Table 1 lists the Fermi velocity and mean nearest-neighbour distance of 9 crystals of space group P4/mmm, calculated at the r2SCAN level with VASP.

| crystal | mean Fermi velocity (×10⁵ m/s) | mean nearest-neighbour distance (Å) |
|---|---|---|
| MgCuPCl | 3.90 | 2.4322 |
| HfWN2 | 6.01 | 2.2097 |
| AlTlAs2 | 8.35 | 2.7946 |
| Cr3Re | 3.78 | 2.5140 |
| MgAl | 12.07 | 2.9692 |
| NaSn | 9.93 | 3.1823 |
| ZnSnTeSe | 7.76 | 2.8944 |
| CaNiO2 | 2.47 | 2.0305 |
| CdSnTeSe | 7.42 | 2.9983 |

NaSn shows the largest mean nearest-neighbour distance in the set, 3.1823 Å, and CaNiO2 the smallest, 2.0305 Å. With few exceptions, the Fermi velocity is higher where the mean nearest-neighbour distance is larger.

One departure from this trend involves Cr3Re and HfWN2: although the mean nearest-neighbour distance of Cr3Re is larger (2.5140 Å versus 2.2097 Å), its Fermi velocity, 3.78 ×10⁵ m/s, is lower than that of HfWN2, 6.01 ×10⁵ m/s. Although their mean nearest-neighbour distances are almost equal, 2.9692 Å for MgAl and 2.9983 Å for CdSnTeSe, the Fermi velocities differ markedly: 12.07 ×10⁵ m/s against 7.42 ×10⁵ m/s.